Below are 12 crystals that contain aluminium. Their longitudinal speed of sound, mean nearest-neighbour distance and Debye temperature were computed at the PBEsol level with the unnamed code.

```
crystal	structure	longitudinal speed of sound (km/s)	mean nearest-neighbour distance (Å)	elastic Debye temperature (K)
Al3GaSb3P	R3m	4.908	2.51	306.7
Al3Pt5	Cmmm	4.709	2.60	321.7
Al2Ga2InAs5	Imm2	4.957	2.47	322.6
Ti3Al2W3	R32	5.234	2.55	352.1
TiTaAl2	P4/mmm	5.687	2.81	408.8
TaAl3Ni2	P4/mmm	6.027	2.53	466.4
Sc3Al3Ga2Pt	P-62m	6.062	2.65	466.8
Al2CuRu3	P-3m1	6.415	2.54	488.8
Al5CuWMo	P4/mmm	6.658	2.65	539.4
YSc3Al4In4N12	P3m1	7.723	2.17	653.8
AlGaO3	R3c	8.631	1.88	765.8
Sc4AlN5	Immm	10.030	2.17	916.7
```

Look at the column for the longitudinal speed of sound. Its largest entry, 10.030 km/s, is that of Sc4AlN5. Its smallest entry, 4.709 km/s, is that of Al3Pt5. The Debye temperature and the longitudinal speed of sound go roughly hand in hand here. A higher Debye temperature generally comes with a higher longitudinal speed of sound. Al3Pt5 and Al3GaSb3P run against this tendency. Although Al3Pt5 has the higher Debye temperature (321.7 K, compared with 306.7 K for Al3GaSb3P), its longitudinal speed of sound of 4.709 km/s is lower than the 4.908 km/s of Al3GaSb3P. Consider only the 3 crystals that contain scandium. Their mean longitudinal speed of sound comes to 7.938 km/s. The remaining crystals give a mean of 5.914 km/s.